The data cover 9 crystals of space group Pm-3m. Their volume per atom, bulk modulus and formation energy were computed in VASP at the PBE level.

```
crystal   volume per atom (Å³)  bulk modulus (GPa)  formation energy (eV/atom)
Ca4S3O                   21.34                  63                       -2.20
Ta3MoC4                  11.04                 327                       -0.45
Mg3SnSe4                 22.94                  56                       -0.96
Ca3PbO                   23.20                  53                       -1.56
Mg4N                     17.18                  62                       -0.19
Si4Ge3Sn                 19.25                  77                        0.41
ScGa3N4                  10.35                 195                       -0.40
Ga3AlAs4                 19.38                  75                       -0.06
GaBi3Br3                 33.19                  37                       -0.23
```

The largest volume per atom in the table belongs to GaBi3Br3, at 33.19 Å³. The smallest belongs to ScGa3N4, at 10.35 Å³. In most cases, the crystal with the larger volume per atom has the lower bulk modulus. Some pairs break this pattern. Against the trend, the bulk modulus of Ga3AlAs4 is higher than that of Mg4N, at 75 GPa against 62 GPa. This holds although the volume per atom of Ga3AlAs4 is larger, at 19.38 Å³ against 17.18 Å³.